## A survey of lattice parameter a and bulk modulus in crystals of the CsCl type that contain gold

Below, 7 crystals of the CsCl type that contain gold are compared by their lattice parameter a and bulk modulus, each calculated with PBEsol as implemented in Quantum ESPRESSO.

| crystal | a (Å) | bulk modulus (GPa) |
|---|---|---|
| ScAu | 3.35 | 117.3 |
| BeAu | 2.93 | 168.2 |
| CdAu | 3.32 | 117.8 |
| YAu | 3.55 | 96.4 |
| CsAu | 4.15 | 15.5 |
| MgAu | 3.26 | 92.9 |
| ZnAu | 3.12 | 146.2 |

- In this set the lattice parameter a and the bulk modulus pull in opposite directions: where the lattice parameter a is larger, the bulk modulus is mostly lower.
- ScAu does not fit this tendency: its lattice parameter a is larger than that of MgAu (3.35 Å against 3.26 Å), yet its bulk modulus is higher (117.3 GPa against 92.9 GPa).
- Among these crystals, CsAu has the largest lattice parameter a at 4.15 Å, while BeAu has the smallest at 2.93 Å.